For 6 sheets that contain tellurium, the net spin moment per atom and work function were calculated with LDA. The calculations were performed with VASP, and the results are collected in the table.

```
crystal	net moment per atom (μB)	work function (eV)
NbVTe4	0.199	5.215
CrTe2	0.774	5.132
CrGeTe3	0.600	4.946
CrSnTe3	0.600	4.923
MnPTe3	0.305	4.569
Ce2TeI2	0.393	3.974
```

Of the crystals listed, NbVTe4 has the largest work function (5.215 eV) and Ce2TeI2 the smallest work function (3.974 eV). For the crystals in the table, the work function gives no clear indication of the net spin moment per atom. The mean work function amounts to 5.000 eV for the 3 crystals that contain chromium and to 4.586 eV for all other crystals in the table.